# Elastic constant C13, transverse speed of sound and estimated Vickers hardness of crystals that contain antimony

For 7 crystals that contain antimony, the elastic constant C13, transverse speed of sound and estimated Vickers hardness were obtained from PET-OMat-S calculations carried out in UPET, and the results are compiled below.

| crystal | structure | C13 (GPa) | transverse speed of sound (km/s) | estimated Vickers hardness (GPa) |
|---|---|---|---|---|
| In4SbP2N | P-4m2 | 48.25 | 2.14 | 3.69 |
| Al2InSb2As | I-4m2 | 37.56 | 2.39 | 3.90 |
| AlGa4Sb3As2 | R3m | 23.27 | 2.47 | 4.55 |
| Al2SbAs | P-4m2 | 42.12 | 2.90 | 4.95 |
| AlGa2SbAs2 | I-4m2 | 40.40 | 2.68 | 5.12 |
| Al4Ga2SbAs5 | P3m1 | 29.86 | 2.91 | 5.34 |
| B6Sb5P | P3m1 | 37.86 | 3.87 | 12.80 |

The upper end of the transverse speed of sound range is occupied by B6Sb5P (3.87 km/s) and the lower end by In4SbP2N (2.14 km/s). A broad positive correlation between estimated Vickers hardness and transverse speed of sound is observed, with a higher estimated Vickers hardness mostly going together with a higher transverse speed of sound. This tendency is not followed by AlGa2SbAs2 and Al2SbAs. Although the estimated Vickers hardness of AlGa2SbAs2 is higher (5.12 GPa against 4.95 GPa), its transverse speed of sound of 2.68 km/s is lower than the 2.90 km/s of Al2SbAs.